Runs in VASP with PBEsol gave the mean nearest-neighbour distance, formation energy and degree of spin polarisation near the Fermi level of the 16 crystals that contain vanadium listed in the table.

<table>
<tr><th>crystal</th><th>structure</th><th>mean nearest-neighbour distance (Å)</th><th>formation energy (eV/atom)</th><th>degree of spin polarisation (%)</th></tr>
<tr><td>Ti3VO6</td><td>Pm</td><td>1.9727</td><td>−2.8029</td><td>0.70</td></tr>
<tr><td>V2Ga3As3</td><td>R32</td><td>2.5651</td><td>−0.0368</td><td>27.10</td></tr>
<tr><td>ScVHg</td><td>I4mm</td><td>2.8705</td><td>0.0612</td><td>22.95</td></tr>
<tr><td>HfVCN</td><td>P4/mmm</td><td>2.1405</td><td>−1.0145</td><td>6.16</td></tr>
<tr><td>Zr2VCN2</td><td>I4mm</td><td>2.1302</td><td>−1.2769</td><td>18.75</td></tr>
<tr><td>V3Ga</td><td>Pm-3n</td><td>2.4320</td><td>−0.2045</td><td>0.60</td></tr>
<tr><td>KVCu3S4</td><td>P-43m</td><td>2.3108</td><td>−0.5917</td><td>99.96</td></tr>
<tr><td>VBeN2</td><td>P6_3/mmc</td><td>1.9385</td><td>−0.9374</td><td>21.87</td></tr>
<tr><td>TaVN2</td><td>P4/mmm</td><td>2.1206</td><td>−1.1418</td><td>21.92</td></tr>
<tr><td>NbV2MoS6</td><td>R3</td><td>2.3442</td><td>−0.9386</td><td>16.04</td></tr>
<tr><td>V2SeO2</td><td>I4/mmm</td><td>2.1593</td><td>−1.5712</td><td>50.10</td></tr>
<tr><td>TaVO4</td><td>I-4m2</td><td>1.9751</td><td>−2.6417</td><td>90.63</td></tr>
<tr><td>Zr2HfVN4</td><td>C2/m</td><td>2.1886</td><td>−1.7400</td><td>4.62</td></tr>
<tr><td>V6Zn2SeC</td><td>P4/mmm</td><td>2.1890</td><td>0.3321</td><td>12.40</td></tr>
<tr><td>BaVS3</td><td>P6_3/mmc</td><td>2.5394</td><td>−1.4509</td><td>81.73</td></tr>
<tr><td>HfV2O6</td><td>C2</td><td>1.7850</td><td>−2.6372</td><td>86.55</td></tr>
</table>

The degree of spin polarisation near the Fermi level ranged from 0.60 % for V3Ga up to 99.96 % for KVCu3S4. Comparing the formation energy with the degree of spin polarisation near the Fermi level gave no clear pattern for this set. The mean degree of spin polarisation near the Fermi level was 65.91 % among the 3 crystals that contain sulfur and 28.03 % among the rest.

Whether every one of these crystals can actually be made was not settled by the calculations, and some are known only on paper.